For 9 films that contain oxygen, the minimum direct gap and surface energy were computed with PBEsol in Quantum ESPRESSO, and the results appear in the table.

| crystal | crystal structure | film | minimum direct gap (eV) | surface energy (J/m²) |
|---|---|---|---|---|
| AlGaO3(001) | C2/m | 16.7 Å | 2.0 | 1.333 |
| Al2O3(110) | C2/m | 8.5 Å | 3.4 | 2.017 |
| BaZnSO(100) | Cmcm | 7.8 Å | 2.0 | 0.766 |
| YCuO2(11-20) | R-3m | 7.0 Å | 2.4 | 1.010 |
| BaSrTiSnO6(100) | I-4 | 11.3 Å | 2.6 | 1.125 |
| Sr2HfTiO6(100) | I4/m | 8.4 Å | 3.0 | 1.210 |
| ZrO2(001) | P4_2/mnm | 8.1 Å | 3.1 | 1.948 |
| KLaC2O6(010) | Cm | 7.8 Å | 4.3 | 0.341 |
| Y2O3(100) | C2/m | 11.3 Å | 3.6 | 1.227 |

The highest surface energy belonged to Al2O3(110) (2.017 J/m²), the lowest to KLaC2O6(010) (0.341 J/m²). No clear link between the surface energy and the minimum direct gap emerged from these values.